# Crystals that contain rubidium: density and band gap

The table below gives the density and band gap of 9 crystals that contain rubidium, calculated with PBEsol in GPAW. The mean atomic mass listed here requires no calculation beyond averaging the atomic masses in the formula.

| crystal | structure | density (g/cm³) | band gap (eV) | mean atomic mass (u) |
|---|---|---|---|---|
| RbLaS2 | R-3m | 4.02 | 2.506 | 72.1 |
| RbZnBr3 | P6_3/mmc | 4.40 | 3.041 | 78.1 |
| RbKSe3 | Cm | 3.92 | 0.625 | 72.3 |
| Rb2SnPbI6 | P4/mmm | 4.41 | 0.525 | 125.8 |
| RbLuTe2 | R-3m | 6.16 | 1.167 | 128.9 |
| Rb4HfSe4 | P-43m | 4.20 | 2.513 | 92.9 |
| Rb4HfPtBr12 | P-3m1 | 4.64 | 1.380 | 93.0 |
| Rb2S | Pnma | 3.32 | 2.061 | 67.7 |
| CsRb7O4 | R3m | 3.60 | 0.545 | 66.3 |

In terms of density, RbLuTe2 (6.16 g/cm³) and Rb2S (3.32 g/cm³) mark the two ends of the range. The density and the mean atomic mass broadly rise together: entries whose density is higher mostly have a mean atomic mass that is higher too. One departure from the trend involves RbLaS2 and RbKSe3. The density is 4.02 g/cm³ for RbLaS2 and 3.92 g/cm³ for RbKSe3, whereas the mean atomic mass is 72.1 u and 72.3 u respectively, so the mean atomic mass of RbLaS2 is lower despite its higher density.

Calculated band gaps from PBEsol generally fall short of measured ones.